This section collects density of states near the Fermi level and maximum atomic spin moment for 6 crystals that contain iron. The values are results of vdW-DF2 calculations carried out with SIESTA. Structural relaxation had been done separately, with r2SCAN, prior to the calculations reported here.

```
crystal      structure  DOS within 0.2 eV of the Fermi level (states/eV per atom)  max. spin moment of an atom (μB)
FeCo2Pb        Heusler                                                        1.2                              2.96
InFeCo2        Heusler                                                        0.4                              2.84
GaFeCo2        Heusler                                                        0.3                              2.79
ZnFeCo2        Heusler                                                        0.7                              2.66
FeNi              Pmma                                                        0.8                              2.61
Sc2Zn4FeGe2     I4/mmm                                                        0.4                              2.31
```

For these crystals, knowing the maximum atomic spin moment says little about the density of states near the Fermi level. The maximum atomic spin moment ranges from 2.31 μB for Sc2Zn4FeGe2 to 2.96 μB for FeCo2Pb.